Calculated values of defect formation energy and density of states near the Fermi level for phosphorus vacancies

Using GPAW with PBEsol, I obtained the defect formation energy and density of states near the Fermi level of 10 phosphorus vacancies, listed in the table below.

```
crystal    crystal structure                                     defect  defect formation energy (eV)  DOS within 0.4 eV of the Fermi level (states/eV per atom)
SrCuP               P6_3/mmc                P vacancy, cell of 23 atoms                          3.67                                                      0.261
BaIr2P2               I4/mmm                P vacancy, cell of 24 atoms                          2.25                                                      0.445
LaFe4P12                Im-3                P vacancy, cell of 33 atoms                          3.39                                                      0.247
TiP                 P6_3/mmc  P vacancy (site 2 of 2), cell of 31 atoms                          3.69                                                      0.540
SrIrP                  P2_13                P vacancy, cell of 23 atoms                          4.53                                                      0.426
AlB3Sb2P2               Cmm2                P vacancy, cell of 31 atoms                          0.57                                                      0.152
SrCd2SbP                P3m1                P vacancy, cell of 29 atoms                          1.91                                                      0.149
MgCuPI                  Pmm2                P vacancy, cell of 31 atoms                          0.35                                                      0.250
SrMn2P2                P-3m1                P vacancy, cell of 29 atoms                          4.20                                                      0.774
BaPtP                  P2_13                P vacancy, cell of 23 atoms                          3.01                                                      0.413
```

I obtain the highest defect formation energy for the P vacancy in SrIrP, with 4.53 eV, and the lowest for the P vacancy in MgCuPI, with 0.35 eV. As a rule, though with some exceptions, I find a higher density of states near the Fermi level for crystals whose defect formation energy is higher. For the P vacancy in SrCuP and the P vacancy in BaIr2P2, the trend is reversed: the P vacancy in SrCuP has the higher defect formation energy of the two (3.67 eV and 2.25 eV), but the density of states near the Fermi level of the P vacancy in SrCuP (0.261 states/eV per atom) is lower than that of the P vacancy in BaIr2P2 (0.445 states/eV per atom). Although their defect formation energies are almost equal, at 3.67 eV for the P vacancy in SrCuP and 3.69 eV for the P vacancy in TiP, the density of states near the Fermi level differs clearly: 0.261 states/eV per atom against 0.540 states/eV per atom. The mean defect formation energy is 3.58 eV among the 4 crystals that contain strontium and 2.21 eV among the others.

Defect energies refer to neutral defects, with atoms exchanged with the pure elements.